The table below holds 17 crystals that contain carbon. Its columns give the density of states near the Fermi level and elastic constant C44. The values come from calculations with PBEsol in the unnamed plane-wave code. Calculations of this kind do not show whether all of these crystals can be made. Some of them exist only on paper.

| crystal | structure | DOS within 0.2 eV of the Fermi level (states/eV per atom) | C44 (GPa) |
|---|---|---|---|
| Ge3C | P-3m1 | 0.13 | 45.57 |
| VWCN | P3m1 | 0.20 | 272.21 |
| LiIn2TlC2 | P-6m2 | 0.23 | 12.13 |
| Nb4MoCN4 | P3m1 | 0.23 | 200.70 |
| Zr2NbC2N | P-3m1 | 0.27 | 210.14 |
| Zr2TlC | P6_3/mmc | 0.31 | 68.48 |
| Zr3HfAl2C2 | P3m1 | 0.33 | 97.39 |
| Ta3VC2 | P3m1 | 0.33 | 115.34 |
| TaNbC2 | R-3m | 0.34 | 265.33 |
| Nb4MoC2N3 | P-6m2 | 0.34 | 208.10 |
| Ta2C | P-31m | 0.37 | 160.39 |
| ZrAl2W3C2 | P3m1 | 0.39 | 149.52 |
| WSiC2 | R3m | 0.40 | 80.24 |
| TiNb2CN2 | P3m1 | 0.43 | 214.44 |
| Nb2RuC | P6_3/mmc | 0.62 | 60.52 |
| VWC | I-4m2 | 0.66 | 128.72 |
| Fe6Ge2C | P-62m | 0.76 | 133.59 |

For these crystals, the elastic constant C44 and the density of states near the Fermi level appear unrelated. Of all crystals in the table, Fe6Ge2C has the highest density of states near the Fermi level, at 0.76 states/eV per atom. The lowest density of states near the Fermi level belongs to Ge3C, at 0.13 states/eV per atom.